Each of the 10 crystals of two elements in the table has its density, volume per atom and elastic constant C44 from a calculation with vdW-DF-cx, run in VASP.

| crystal | structure | density (g/cm³) | volume per atom (Å³) | C44 (GPa) |
|---|---|---|---|---|
| GaP | zinc blende | 4.132 | 20.232 | 66 |
| GaAs | zinc blende | 5.244 | 22.902 | 53 |
| GaSb | zinc blende | 5.515 | 28.829 | 37 |
| GaN | zinc blende | 6.082 | 11.429 | 151 |
| ZnO | rock salt | 6.878 | 9.824 | 82 |
| LaIn3 | Cu3Au type | 7.647 | 26.242 | 36 |
| NbC | rock salt | 7.733 | 11.264 | 164 |
| CdO | rock salt | 8.137 | 13.103 | 45 |
| FeMo | CsCl type | 9.600 | 13.128 | 104 |
| FePd | CsCl type | 9.934 | 13.562 | 80 |

There is a tendency for the volume per atom to be smaller in crystals whose elastic constant C44 is higher. GaP and CdO go against the tendency. With 66 GPa against 45 GPa, the elastic constant C44 of GaP is higher, while its volume per atom, 20.232 Å³, is larger than that of CdO, 13.103 Å³. In the series GaN 151 GPa, GaP 66 GPa, GaAs 53 GPa, GaSb 37 GPa, only one element changes, moving down its group, and each step lowers the elastic constant C44. The highest elastic constant C44 belongs to NbC (164 GPa), the lowest elastic constant C44 to LaIn3 (36 GPa).